The table lists the band gap and lattice parameter a of 17 crystals of space group P-31m, calculated with r2SCAN+rVV10 in VASP 6.6.1. The mean atomic masses were derived from the formulas alone.

| crystal | mean atomic mass (u) | band gap (eV) | a (Å) |
|---|---|---|---|
| TiPt2S6 | 70.0 | 0.92 | 6.010 |
| ZrHf2Se6 | 102.4 | 0.74 | 6.517 |
| TiMo2S6 | 48.0 | 0.00 | 5.660 |
| PbAs2O6 | 50.3 | 2.91 | 4.886 |
| PbSb2O6 | 60.7 | 2.47 | 5.311 |
| TiSn2S6 | 53.1 | 0.35 | 6.246 |
| BiBr3 | 112.2 | 2.94 | 7.099 |
| HgAs2O6 | 49.6 | 1.44 | 4.872 |
| GeSn2Se6 | 87.1 | 0.60 | 6.498 |
| InSiTe3 | 105.1 | 0.64 | 7.084 |
| TlGeTe3 | 132.0 | 0.00 | 7.258 |
| AlPbTe3 | 123.4 | 0.00 | 7.417 |
| BiI3 | 147.4 | 2.56 | 7.541 |
| Mg2CdCl6 | 41.5 | 4.91 | 6.385 |
| NiSb2O6 | 44.2 | 1.87 | 5.165 |
| Hf2TiS6 | 66.4 | 0.83 | 6.163 |
| NiAs2O6 | 33.8 | 2.62 | 4.771 |

A higher mean atomic mass tended to go with a larger lattice parameter a. An exception appeared between PbSb2O6 and Mg2CdCl6. The mean atomic mass was 60.7 u for PbSb2O6 and 41.5 u for Mg2CdCl6, but the lattice parameter a was 5.311 Å and 6.385 Å, so the lattice parameter a of PbSb2O6 was smaller.